This table holds the lattice parameter a and density for 13 crystals of space group P3m1 that contain sulfur. None of it is measured: the numbers were computed with SevenNet-l3i5, using SevenNet 0.13.0. No calculation is needed for the mean atomic mass: it follows from the chemical formula. These results do not show whether all the crystals here can be made. Some of them exist only on paper.

| crystal | a (Å) | mean atomic mass (u) | density (g/cm³) |
|---|---|---|---|
| ZnCuS2 | 3.7421 | 48.3 | 4.22 |
| MgZn2CdS4 | 3.9764 | 49.5 | 3.67 |
| MgZnCdS3 | 4.0171 | 49.7 | 3.58 |
| MgCdS2 | 4.1253 | 50.2 | 3.38 |
| GaAgSO | 3.3737 | 56.4 | 5.58 |
| MnCdS2 | 4.1054 | 57.9 | 3.97 |
| CdZnS2 | 4.0121 | 60.5 | 4.34 |
| Ni3Cu3Se5S | 3.8180 | 66.1 | 5.95 |
| CdS | 4.2006 | 72.2 | 4.58 |
| Sr3GeS | 4.8719 | 73.5 | 3.55 |
| MgCd2Hg3S6 | 4.2012 | 86.9 | 5.52 |
| CdHgS2 | 4.2315 | 94.3 | 5.86 |
| Hg3TeSeS | 4.4744 | 140.1 | 7.37 |

If you sort by mean atomic mass, you will see the lattice parameter a climb along with it for most of the crystals, though not for every one. An exception to watch for is Ni3Cu3Se5S. Its mean atomic mass of 66.1 u is above the 50.2 u of MgCdS2, and still its lattice parameter a (3.8180 Å) is smaller than that of MgCdS2 (4.1253 Å). No crystal in the table has a lattice parameter a above that of Sr3GeS (4.8719 Å) or below that of GaAgSO (3.3737 Å).